**Calculated band gaps of crystals that contain lithium**

Listed below are the band gaps of 7 crystals that contain lithium, as calculated with HSE06@PBE using GPAW 26.7.0. Prior to these calculations, all structures had been relaxed with PBE. The mean atomic mass is given for reference and is derived from the chemical formula alone. From calculations of this kind it is not apparent whether all of these crystals can be made. Some of them exist only on paper.

\begin{tabular}{lrrr}
\hline
crystal & structure & mean atomic mass (u) & band gap (eV) \\
\hline
CsRbLi4Cl6 & C2/m & 38.24 & 6.4 \\
LiIO3 & P6\_3 & 36.37 & 5.0 \\
Li2TaSbO6 & R3 & 41.26 & 4.7 \\
Na2LiN3O6 & Imm2 & 15.91 & 4.2 \\
Li6HgCl8 & Fm-3m & 35.06 & 3.8 \\
Na5Li2AgO4 & C2/m & 25.06 & 2.4 \\
Li2CdSiTe4 & I-4 & 83.10 & 2.3 \\
\hline
\end{tabular}

The largest band gap in the table is found for CsRbLi4Cl6, at 6.4 eV, and the smallest for Li2CdSiTe4, at 2.3 eV. No clear relation between the band gap and the mean atomic mass is apparent in this table.